We calculated the elastic constant C12 and shear modulus of 14 crystals of three elements with SevenNet-0. The runs were done in SevenNet 0.13.0. The table shows the results.

| crystal | structure | C12 (GPa) | shear modulus (GPa) |
|---|---|---|---|
| ZrTiN2 | P4/mmm | 272.2 | 115.0 |
| HfFeIr6 | Fm-3m | 271.9 | 77.8 |
| YAl4N5 | R-3m | 176.7 | 80.8 |
| Fe2NiPt | R-3m | 155.0 | 39.2 |
| NiAs2O6 | P-31m | 139.1 | 65.2 |
| MgGeO3 | R-3 | 135.5 | 83.8 |
| AlGa2N3 | P3m1 | 127.5 | 92.1 |
| Al6Co2Ni | P-3m1 | 103.2 | 43.1 |
| Lu3ZrS4 | Pm-3m | 72.3 | 19.4 |
| KAsO2 | R-3m | 71.4 | 42.6 |
| Eu2SeO | R-3m | 63.8 | 21.1 |
| NaBiF4 | R-3m | 38.8 | 22.6 |
| GaIn6P7 | R3m | 38.4 | 29.2 |
| NaBiTe2 | R-3m | 15.5 | 13.1 |

Crystals with a higher shear modulus mostly have a higher elastic constant C12. AlGa2N3 is an exception. Its shear modulus is higher than that of HfFeIr6 (92.1 GPa against 77.8 GPa). But its elastic constant C12 is lower: 127.5 GPa against 271.9 GPa. The largest value of the elastic constant C12 is 272.2 GPa, for ZrTiN2. The smallest is 15.5 GPa, for NaBiTe2. Mean elastic constant C12 of the 3 crystals that contain nitrogen: 192.1 GPa. Mean elastic constant C12 of the others: 100.4 GPa.